Density and mean nearest-neighbour distance for crystals that contain nitrogen

The values in the table are not measured but calculated: density and mean nearest-neighbour distance for 13 crystals that contain nitrogen, obtained with PET-OMat-S in UPET.

```
crystal	density (g/cm³)	mean nearest-neighbour distance (Å)
Lu2Sc6CN (Fm-3m)	5.3	2.509
HgGeAsN (P3m1)	7.3	2.126
V4Ni4N (Imm2)	7.3	2.038
Hf3CrC2N2 (P4mm)	11.4	2.174
VW2N3 (P-6)	12.2	2.028
TiV2WN4 (Pmm2)	8.7	2.106
HfTa2NbN4 (Pmm2)	12.8	2.237
Zr3Hf3Al2N2 (Amm2)	8.6	2.377
AlIn5N6 (P3m1)	6.3	2.109
In5Sb3N2 (R3m)	5.9	2.495
CaGeN2 (R-3m)	3.2	1.897
TiTaCN (R3m)	10.0	2.171
Y3Sc2InN6 (Cm)	5.7	2.327
```

If we sort the crystals by mean nearest-neighbour distance, the density goes up and down without a clear pattern. A mean density of 10.9 g/cm³ is found for the 3 crystals that contain hafnium, and one of 7.2 g/cm³ for the rest.